For 13 crystals that contain zinc, the band gap and formation energy were calculated with PBEsol in Quantum ESPRESSO 7.5. The values are given below. The mean atomic mass is not a calculated result. It follows from the formula.

```
crystal             mean atomic mass (u)  band gap (eV)  formation energy (eV/atom)
Mg3ZnS4 (Cmmm)                        33           1.20                     −1.2503
ZnGeO2 (Pmc2_1)                       43           2.06                     −1.2977
ZnS (rock salt)                       49           0.00                     −0.5545
Zn3Cd2O5 (R3m)                        50           0.00                     −1.2344
HfZnGeSnO6 (R3)                       53           1.92                     −1.9911
Ca3Zn4As4 (Immm)                      62           0.00                     −0.6140
Zn2PdPtO4 (R-3m)                      62           0.00                     −0.8030
VZnAs (C2)                            64           0.00                     −0.1024
Zn3Cd2TeS4 (R3m)                      68           0.00                     −0.5984
ZnGa2Se4 (Aem2)                       74           1.18                     −0.6035
Zn3CdHgSe5 (Imm2)                     90           0.40                     −0.5337
Zn2Be3Cd2Te7 (R3m)                    91           1.28                     −0.3038
Zn3Ag3Au2 (P4mm)                     114           0.00                     −0.1185
```

- VZnAs has the highest formation energy (−0.1024 eV/atom) and HfZnGeSnO6 the lowest formation energy (−1.9911 eV/atom).
- Crystals with a higher mean atomic mass mostly have a higher formation energy as well.
- Against the tendency, the formation energy of Zn2PdPtO4 is lower than that of ZnS (−0.8030 eV/atom against −0.5545 eV/atom), although Zn2PdPtO4 has the higher mean atomic mass (62 u against 49 u).
- A further exception is found for Zn3CdHgSe5 and VZnAs: Zn3CdHgSe5 has the higher mean atomic mass (90 u against 64 u), yet its formation energy is lower than that of VZnAs (−0.5337 eV/atom against −0.1024 eV/atom).
- The 4 crystals that contain oxygen have a mean formation energy of −1.3316 eV/atom, the others one of −0.5199 eV/atom.